Below are density and lattice parameter b of 7 crystals of space group C2/m that contain iodine, all computed with rev-vdW-DF2 using Quantum ESPRESSO.

| crystal | density (g/cm³) | b (Å) |
|---|---|---|
| InCuI4 | 5.668 | 4.148 |
| SiSI2 | 4.075 | 3.593 |
| SiSeI2 | 4.666 | 3.601 |
| SnPbI4 | 5.466 | 4.535 |
| SiTeI2 | 5.045 | 3.582 |
| CdSnI4 | 5.316 | 4.353 |
| YCI | 5.168 | 3.878 |

Values of lattice parameter b run from 3.582 Å (SiTeI2) up to 4.535 Å (SnPbI4). Crystals whose lattice parameter b is larger tend to have a higher density as well.

This does not hold for SiSI2 and SiTeI2. Although SiSI2 has the larger lattice parameter b (3.593 Å against 3.582 Å), its density of 4.075 g/cm³ is lower than the 5.045 g/cm³ of SiTeI2. Averaged over the 3 crystals that contain silicon, the lattice parameter b is 3.592 Å. For the rest it is 4.229 Å.